# Outward shift of the neighbours, maximum shift of a host atom and defect formation energy: values for point defects in crystals that contain oxygen

This table collects calculated outward shift of the neighbours, maximum shift of a host atom and defect formation energy for 9 point defects in crystals that contain oxygen. All values come from optB88-vdW calculations carried out in SIESTA 5.4.2.

| crystal | crystal structure | defect | mean outward shift of neighbours (Å) | max. shift of a host atom (Å) | defect formation energy (eV) |
|---|---|---|---|---|---|
| SiPb6O8 | P6_3mc | Si-on-Pb antisite (site 1 of 2), cell of 30 atoms | −0.23 | 0.5 | −0.86 |
| Au2O | Pn-3m | Au vacancy, cell of 23 atoms | −0.34 | 0.3 | 0.04 |
| CaCl2O4 | – | Cl vacancy, sheet, cell of 27 atoms | −0.41 | 0.7 | 0.78 |
| Ru3PbO8 | Cmmm | O vacancy (next to 1 O, 1 Pb and 2 Ru), cell of 23 atoms | −0.25 | 0.8 | 2.44 |
| IrO2 | P4_2/mnm | O vacancy, cell of 23 atoms | −0.17 | 0.3 | 3.95 |
| Ba2NbSnO6 | P4/mmm | Ba vacancy, cell of 29 atoms | 0.09 | 0.2 | 4.46 |
| NbAlO4 | P2_12_12 | O vacancy (next to 1 Al and 2 Nb), cell of 23 atoms | 0.06 | 0.4 | 6.68 |
| Na2CaOF2 | P4/mmm | Ca vacancy, cell of 23 atoms | 0.19 | 0.7 | 9.31 |
| Si3SnO8 | Cmmm | Si vacancy (site 1 of 2), cell of 23 atoms | 0.14 | 0.3 | 12.41 |

On the whole, the defect formation energy is higher where the outward shift of the neighbours is larger. Compared with the Cl vacancy in CaCl2O4, the Si-on-Pb antisite in SiPb6O8 has the larger outward shift of the neighbours (−0.23 Å against −0.41 Å) and yet the lower defect formation energy (−0.86 eV against 0.78 eV). In this table the highest defect formation energy belongs to the Si vacancy in Si3SnO8 (12.41 eV) and the lowest to the Si-on-Pb antisite in SiPb6O8 (−0.86 eV).